The following table contains calculated distance to the site's neighbours, maximum atomic spin moment and change in volume per atom for 8 point defects in crystals that contain nitrogen. The calculations were done with PBEsol in VASP.

```
crystal   crystal structure                                             defect  mean distance to neighbours (Å)  max. spin moment of an atom (μB)  change in volume (%)
InN             zinc blende                         Fe-doped, cell of 32 atoms                             1.97                               3.6                  −1.9
LaBN2                   P-1                          C-doped, cell of 24 atoms                             1.51                               0.3                   0.8
Si3N4                P6_3/m                          C-doped, cell of 42 atoms                             1.81                               0.3                   1.0
Fe4N                  Pm-3m                                            12.5% O                             1.89                               2.9                   2.3
Si3Ge3N8                P-6                                            12.5% C                             1.84                               0.4                   2.9
Al4PN3                   Pm                         Si-doped, cell of 32 atoms                             2.32                               0.2                   4.4
GaN                wurtzite                         Se-doped, cell of 36 atoms                             2.35                               0.3                   5.3
FeN                   I-4m2  12.5% Se, +2.4% biaxial strain in the (001) plane                             2.24                               0.8                   7.3
```

I obtain the largest change in volume per atom for FeN with 12.5% Se, with 7.3 %, and the smallest for Fe-doped InN, with −1.9 %. As a rule, though with some exceptions, I find a larger change in volume per atom for crystals whose distance to the site's neighbours is larger. The tendency does not hold for Fe-doped InN and C-doped Si3N4. The distance to the site's neighbours of Fe-doped InN is larger (1.97 Å, against 1.81 Å for C-doped Si3N4). Its change in volume per atom is smaller (−1.9 %, against 1.0 %).